**Crystals of space group Fmmm and their mean nearest-neighbour distance, formation energy and density**

I ran r2SCAN calculations in VASP for 15 crystals of space group Fmmm. The table gives their mean nearest-neighbour distance, formation energy and density. The mean atomic mass column comes straight from the formula, not from any calculation.

```
crystal    mean nearest-neighbour distance (Å)  formation energy (eV/atom)  mean atomic mass (u)  density (g/cm³)
Ca5Mg3C16                                 1.63                        0.00                    19            2.057
La2FeO4                                   2.15                       -3.01                    57            6.824
Al2TeS                                    2.57                       -0.38                    53            3.446
Ga2TeS                                    2.62                       -0.35                    75            4.863
Sc2PCl                                    2.62                       -1.32                    39            3.185
HfTi7Si8                                  2.62                       -0.51                    46            5.160
GaInTeSe                                  2.70                       -0.46                    98            5.645
W3Mo2                                     2.74                        0.00                   149           15.561
GaAuTeS                                   2.74                        0.15                   107            7.839
Ta2W3                                     2.75                       -0.06                   183           18.212
Nb2Ag                                     2.78                        0.09                    98            9.234
In2TeS                                    2.83                       -0.45                    97            5.355
GaTlTeS                                   2.84                       -0.04                   108            6.592
In2TeSe                                   2.90                       -0.46                   109            5.819
MgSnPb                                    3.09                        0.01                   117            7.332
```

Ta2W3 comes out with the highest density, 18.212 g/cm³. At the other end is Ca5Mg3C16, with 2.057 g/cm³. Crystals with a higher mean atomic mass mostly have a higher density as well. It is a tendency, not a strict rule. Against this, In2TeSe has a higher mean atomic mass than Nb2Ag (109 u against 98 u). Its density, 5.819 g/cm³, is lower than that of Nb2Ag, 9.234 g/cm³. The atoms of In2TeSe are heavier than those of Nb2Ag. Even so, In2TeSe is less dense. Each atom in In2TeSe has 31.12 Å³ of space, against 17.60 Å³ in Nb2Ag. Since density is mean atomic mass divided by volume per atom, the extra room outweighs the extra mass. The series Al2TeS 3.446 g/cm³, Ga2TeS 4.863 g/cm³, In2TeS 5.355 g/cm³ changes only one element, down the periodic table. The density rises throughout.